Crystals that contain phosphorus: volume per atom and minimum optical phonon frequency

Listed are 20 crystals that contain phosphorus with their volume per atom and minimum optical phonon frequency, as calculated with PW91 in SIESTA 5.4.2.

```
crystal,structure,volume per atom (Å³),min. optical phonon at Γ (cm⁻¹)
Na3P,Fm-3m,21.5,113.75
GaBP2,R3m,16.4,72.78
TaP,WC type,16.0,324.04
Na3P,P6_3/mmc,23.9,-102.06
Sc2PCl3,P4/mmm,22.9,75.14
AgP2,P2_1/c,19.4,56.56
GaIn2Sb2P,P3m1,31.3,35.56
GaInSbP,Pmm2,28.6,55.36
Al4As3P,Cm,23.1,78.82
In2AsP,R3m,28.4,47.33
Mg3P2,P-3m1,20.1,168.03
In2AsP,R-3m,23.0,84.38
InAuP2,P-4m2,23.4,66.17
BaPI,Cc,36.9,31.89
AlInP2,P-4m2,23.7,100.40
Cd4PTe2Br,Pmm2,33.7,23.17
In2SbP,R3m,31.7,41.46
InBP2,P-4m2,18.5,116.13
GaInSbP,R3m,28.6,48.90
WP,WC type,14.8,384.05
```

The highest minimum optical phonon frequency is found for WP and the lowest minimum optical phonon frequency for Na3P (P6_3/mmc), at 384.05 cm⁻¹ and −102.06 cm⁻¹. In most cases, the volume per atom decreases as the minimum optical phonon frequency increases. AlInP2 departs from this. Its minimum optical phonon frequency is higher than that of AgP2 (100.40 cm⁻¹ against 56.56 cm⁻¹), yet its volume per atom is larger (23.7 Å³ against 19.4 Å³). The minimum optical phonon frequency is higher for Na3P (Fm-3m) (113.75 cm⁻¹) than for GaBP2 (72.78 cm⁻¹), but the volume per atom is larger for Na3P (Fm-3m) (21.5 Å³) than for GaBP2 (16.4 Å³), so this pair is another exception.

Negative frequencies in the table denote imaginary modes, so the structure is not stable in this form.